Volume per atom, Poisson's ratio and Young's modulus in a set of crystals of three elements

The table below lists volume per atom, Poisson's ratio and Young's modulus for 16 crystals of three elements, calculated with PBE+D3(BJ) in GPAW 26.7.0.

| crystal | volume per atom (Å³) | Poisson's ratio | Young's modulus (GPa) |
|---|---|---|---|
| TiPbBr6 (R3) | 31.713 | 0.29 | 16.14 |
| MgCdCl4 (C2/m) | 23.456 | 0.28 | 29.55 |
| Al2SbAs (P-4m2) | 25.799 | 0.27 | 86.44 |
| Sb2I3Cl3 (P31m) | 34.983 | 0.27 | 15.56 |
| ZrHfCl8 (P2) | 27.261 | 0.26 | 17.34 |
| Pt2SnS6 (P-31m) | 20.134 | 0.26 | 59.56 |
| Ga2AsP (P-4m2) | 21.864 | 0.25 | 114.44 |
| Ga4Te3S (P3m1) | 27.812 | 0.25 | 43.87 |
| TiPtS4 (P2/m) | 18.164 | 0.24 | 73.65 |
| ZrAsBr (P3m1) | 25.279 | 0.22 | 52.44 |
| PtSeS (P-3m1) | 18.464 | 0.21 | 111.70 |
| SiSeS (P3m1) | 19.324 | 0.21 | 76.93 |
| ZrHfSe4 (P-3m1) | 24.262 | 0.21 | 65.97 |
| ZrTiS4 (P-3m1) | 19.861 | 0.20 | 76.12 |
| W2TeS3 (Pmc2_1) | 19.175 | 0.19 | 109.02 |
| TiSnF8 (Cmmm) | 13.136 | 0.18 | 92.56 |

The Poisson's ratio is highest for TiPbBr6, with 0.29, and lowest for TiSnF8, with 0.18. There is a tendency for Poisson's ratio and volume per atom to go up together, with some exceptions. Compare MgCdCl4 and Ga4Te3S: Poisson's ratio 0.28 and 0.25, volume per atom 23.456 Å³ and 27.812 Å³. Here the crystal with the higher Poisson's ratio has the smaller volume per atom, against the trend. The mean Poisson's ratio is 0.27 for the 3 crystals that contain chlorine and 0.23 for the rest.